Films that contain aluminium: calculated surface energy and mean nearest-neighbour distance

For 19 films that contain aluminium I computed the surface energy and mean nearest-neighbour distance with EAM. The calculations were carried out in LAMMPS 22 Jul 2025, and the table summarizes the results.

```
crystal	crystal structure	film	surface energy (J/m²)	mean nearest-neighbour distance (Å)
MgAl(001)	P2/m	7.6 Å	0.61	2.8843
MgAl2(010)	Cmmm	18.9 Å	0.72	2.8756
Al2Pd(111)	antifluorite	10.3 Å	0.91	2.5719
Al3Cu2(0001)	P-3m1	5.0 Å	1.00	2.4539
TaAl3(100)	I4/mmm	7.7 Å	1.04	2.7222
Al5Ni(100)	Cmmm	7.8 Å	1.12	2.5993
Al2CuAg2(010)	Immm	7.8 Å	1.12	2.7550
Al6Ni(11-20)	R-3m	7.0 Å	1.15	2.6659
Al2Ni(100)	C2/m	19.2 Å	1.26	2.5411
Al2Cu(101)	I4/mcm	3.7 Å	1.30	2.5313
TiAl(11-20)	WC type	4.3 Å	1.35	2.7699
TiAl2Cu(100)	Imm2	4.1 Å	1.42	2.6898
AlCu3(010)	P2_1/m	4.0 Å	1.52	2.5096
AlCu(100)	C2/m	15.9 Å	1.60	2.4724
Al4Ni3(001)	C2/m	13.7 Å	1.64	2.3929
AlNi(001)	Pmmn	5.1 Å	1.71	2.4546
AlCu3Pt4(100)	I4/mmm	5.9 Å	2.27	2.5832
Al2CoNi2(010)	Imm2	7.0 Å	2.38	2.4263
AlCo(110)	CsCl type	10.0 Å	2.84	2.4021
```

In this set, the surface energy is highest for AlCo(110) and lowest for MgAl(001), at 2.84 J/m² and 0.61 J/m² respectively. Crystals with a larger mean nearest-neighbour distance tend to have a lower surface energy, although the trend is not strict.

The trend breaks down for TiAl2Cu(100) relative to Al3Cu2(0001). Its mean nearest-neighbour distance is larger, at 2.6898 Å against 2.4539 Å, but its surface energy is higher, at 1.42 J/m² against 1.00 J/m². A further exception is found for TiAl(11-20) and Al2Pd(111): TiAl(11-20) has the larger mean nearest-neighbour distance (2.7699 Å against 2.5719 Å), yet its surface energy of 1.35 J/m² is higher than the 0.91 J/m² of Al2Pd(111). The crystals Al4Ni3(001) and AlCo(110) have nearly the same mean nearest-neighbour distance, 2.3929 Å and 2.4021 Å, yet their surface energies differ clearly, 1.64 J/m² against 2.84 J/m².